**Table of volume per atom and transverse speed of sound for crystals of space group Pmm2**

Listed here are volume per atom and transverse speed of sound for 8 crystals of space group Pmm2. The values were obtained from calculations with PBEsol in GPAW.

\begin{tabular}{lrr}
\hline
crystal & volume per atom (Å³) & transverse speed of sound (km/s) \\
\hline
SrTi2PbO6 & 12.156 & 3.35 \\
GaB3As4 & 15.675 & 4.11 \\
SiGe & 21.444 & 3.77 \\
InCuSeS & 22.410 & 2.11 \\
SnPbSeS & 26.412 & 1.89 \\
Cd3HgSe2S2 & 26.506 & 1.64 \\
GaIn3Sb4 & 32.788 & 1.97 \\
AlIn3Sb4 & 32.832 & 2.06 \\
\hline
\end{tabular}

Where the volume per atom is larger, the transverse speed of sound is usually lower. Not all crystals follow this pattern. For AlIn3Sb4, the volume per atom is 32.832 Å³ and thus larger than the 26.412 Å³ of SnPbSeS, while the transverse speed of sound of AlIn3Sb4 (2.06 km/s) is higher than that of SnPbSeS (1.89 km/s). Averaged over the 3 crystals that contain indium, the volume per atom is 29.343 Å³. The remaining crystals average 20.439 Å³.